## Elastic constant C44, formation energy and elastic constant C12 of crystals that contain tellurium

The table lists elastic constant C44, formation energy and elastic constant C12 for 12 crystals that contain tellurium. All values were calculated with PET-OMat-S in UPET.

| crystal | C44 (GPa) | formation energy (eV/atom) | C12 (GPa) |
|---|---|---|---|
| GaAuTe2 (R-3m) | 32.24 | −0.132 | 35.76 |
| AlAgTe2 (P-3m1) | 1.68 | −0.200 | 44.06 |
| Cd2Hg2TeS3 (P3m1) | 11.96 | −0.322 | 36.30 |
| Zn2CdHgTe4 (P-42m) | 24.29 | −0.382 | 30.34 |
| Pb4TeSeS2 (P3m1) | 8.29 | −0.408 | 37.23 |
| Cd6TeSe5 (P3m1) | 13.18 | −0.589 | 33.15 |
| Cd6TeS5 (P3m1) | 14.38 | −0.593 | 39.79 |
| Mg3CdTe3Se (P4/mmm) | 28.12 | −0.731 | 30.23 |
| EuPbTe2 (R-3m) | 31.18 | −1.038 | 19.79 |
| Mg3TeSe2 (P-3m1) | 36.36 | −1.068 | 30.43 |
| KScTeS (R3m) | 23.19 | −1.476 | 21.23 |
| Ba3Te2Se (P-6m2) | 16.70 | −1.827 | 20.49 |

In most cases, the crystal with the higher formation energy also has the higher elastic constant C12. GaAuTe2 and Cd6TeS5 go against this tendency. GaAuTe2 has the higher formation energy of the two (−0.132 eV/atom against −0.593 eV/atom). Yet its elastic constant C12 is lower: 35.76 GPa against 39.79 GPa. For AlAgTe2 the elastic constant C12 is 44.06 GPa, the highest value here. For EuPbTe2 it is 19.79 GPa, the lowest value.